### Poisson's ratio, mean nearest-neighbour distance and elastic constant C33 of crystals of space group P3_121

For 6 crystals of space group P3_121, the Poisson's ratio, mean nearest-neighbour distance and elastic constant C33 were calculated at the r2SCAN level using VASP. The results are collected in the following table.

| crystal | Poisson's ratio | mean nearest-neighbour distance (Å) | C33 (GPa) |
|---|---|---|---|
| Te | 0.22 | 2.83 | 60.62 |
| HgTe | 0.21 | 2.72 | 36.03 |
| HgSe | 0.23 | 2.52 | 39.17 |
| GeS2 | 0.28 | 2.23 | 98.18 |
| S | 0.27 | 2.06 | 121.14 |
| GeO2 | 0.25 | 1.76 | 113.69 |

At one end of the Poisson's ratio range stands GeS2 with 0.28. At the other end stands HgTe with 0.21. In general, the higher the Poisson's ratio, the higher the elastic constant C33, although the trend is not strict. Compare HgSe and Te: the Poisson's ratio is 0.23 for HgSe and 0.22 for Te, so HgSe has the higher Poisson's ratio. Its elastic constant C33, however, is lower: 39.17 GPa against 60.62 GPa.